# Notes on crystals of space group P2_1: band gaps

The table below covers 6 crystals of space group P2_1. Its columns give the band gaps. None of these values was measured. They come from PBE calculations in CP2K 2026.2. We did not relax the structures with the same method. That step was done with PBEsol. The mean atomic mass is not a calculated result. It follows from the formula.

```
crystal	mean atomic mass (u)	band gap (eV)
Ru2SiPb	109	0.0
CrWO6	41	1.2
Ru2SiSn	87	0.0
Co2SiGe	55	0.0
Ru2SiGe	76	0.2
YNbO4	41	2.6
```

Crystals with a higher mean atomic mass tend to have a smaller band gap. The tendency does not always hold. For Ru2SiGe the mean atomic mass is 76 u, for Co2SiGe it is 55 u. The band gap of Ru2SiGe is 0.2 eV, which is larger than the 0.0 eV of Co2SiGe.